## A table of Fermi velocity and density of states near the Fermi level for crystals of four elements

For 7 crystals of four elements, we calculate the Fermi velocity and density of states near the Fermi level with rev-vdW-DF2, running the calculations in Quantum ESPRESSO 7.5, and collect the results in the table below. The mean atomic mass is simple arithmetic on the formula, not an output of the calculations.

```
crystal          mean Fermi velocity (×10⁵ m/s)  DOS within 0.2 eV of the Fermi level (states/eV per atom)  mean atomic mass (u)
FeCoPBr (Pmm2)                              2.3                                                        0.7                 56.41
FeCoTeSe (Pmm2)                             3.2                                                        0.6                 80.34
GePbTeC (R3m)                              12.4                                                        0.2                104.86
FeCoPI (Pmm2)                               2.9                                                        0.6                 68.16
InBSbP (R3m)                                8.3                                                        0.3                 69.59
GaInPI (P4mm)                               6.5                                                        0.4                 85.60
FeCoPCl (Pmm2)                              2.3                                                        0.7                 45.30
```

Sort the crystals by Fermi velocity, and their densities of states near the Fermi level mostly run the other way. Among the crystals, 4 contain iron. Their mean Fermi velocity is 2.7 ×10⁵ m/s, against 9.1 ×10⁵ m/s for all the others.